Below are 9 crystals of space group Pc that contain arsenic. For each one, UPET 0.3.1 calculations at the PET-OMAD-S level give the volume per atom and lattice parameter c shown.

| crystal | volume per atom (Å³) | c (Å) |
|---|---|---|
| Cd2Sn2AsP3 | 25.813 | 8.405 |
| AlGaIn2Sb2As2 | 28.464 | 7.486 |
| AlGaSbAs | 25.652 | 7.214 |
| Al3Ga3Sb2As4 | 24.758 | 7.128 |
| Al3Ga3Sb2As2P2 | 23.779 | 7.024 |
| Ga4As3P | 22.017 | 6.862 |
| Hg2BiSbAs2 | 26.741 | 6.781 |
| Nb2AsP | 16.396 | 6.210 |
| Ta2AsP | 16.268 | 6.201 |

The lattice parameter c ranges from 6.201 Å for Ta2AsP up to 8.405 Å for Cd2Sn2AsP3. As the lattice parameter c rises, the volume per atom tends to rise too. Al3Ga3Sb2As4 and Hg2BiSbAs2 go against the tendency. The lattice parameter c of Al3Ga3Sb2As4 is larger (7.128 Å, compared with 6.781 Å), and still its volume per atom is smaller: 24.758 Å³ compared with 26.741 Å³.